**Point defects in crystals that contain tellurium, calculated outward shift of the neighbours, defect formation energy and density of states near the Fermi level**

Below are outward shift of the neighbours, defect formation energy and density of states near the Fermi level for 8 point defects in crystals that contain tellurium. These are calculated values, obtained with PBE+D3(BJ) in VASP.

| crystal | crystal structure | defect | mean outward shift of neighbours (Å) | defect formation energy (eV) | DOS within 0.4 eV of the Fermi level (states/eV per atom) |
|---|---|---|---|---|---|
| NbWTeS3 | P3m1 | W vacancy, cell of 23 atoms | 0.023 | 6.0 | 0.8 |
| IrTe2 | CdI2 type | Ir vacancy, cell of 26 atoms | 0.062 | 1.8 | 0.6 |
| NiTe2 | CdI2 type | Te vacancy, cell of 26 atoms | 0.166 | 1.7 | 0.6 |
| ZrTe2 | CdI2 type | Te vacancy, cell of 26 atoms | 0.262 | 1.5 | 0.4 |
| Pt2TeSe2S | Pm | Se vacancy (site 1 of 2), cell of 23 atoms | -0.034 | 2.1 | 0.4 |
| PdPtTe2S2 | Pm | S-on-Te antisite (9-fold site), cell of 24 atoms | 0.012 | 0.1 | 0.3 |
| Pt3TeSe5 | Cm | Te-on-Se antisite (site 3 of 5), cell of 27 atoms | 0.045 | 0.2 | 0.3 |
| ZrHfTe2Se2 | P2/m | Hf-on-Zr antisite, cell of 24 atoms | -0.020 | 0.1 | 0.2 |

Where the density of states near the Fermi level is higher, the defect formation energy is mostly higher too. The Te vacancy in NiTe2 and the Se vacancy in Pt2TeSe2S go against this tendency. The Te vacancy in NiTe2 has the higher density of states near the Fermi level of the two (0.6 states/eV per atom against 0.4 states/eV per atom). Yet its defect formation energy is lower: 1.7 eV against 2.1 eV. The mean defect formation energy is 2.7 eV for crystals that contain sulfur, of which there are 3. For the rest it is 1.1 eV. Each defect is neutral. Its energy assumes that atoms are exchanged with the pure elements.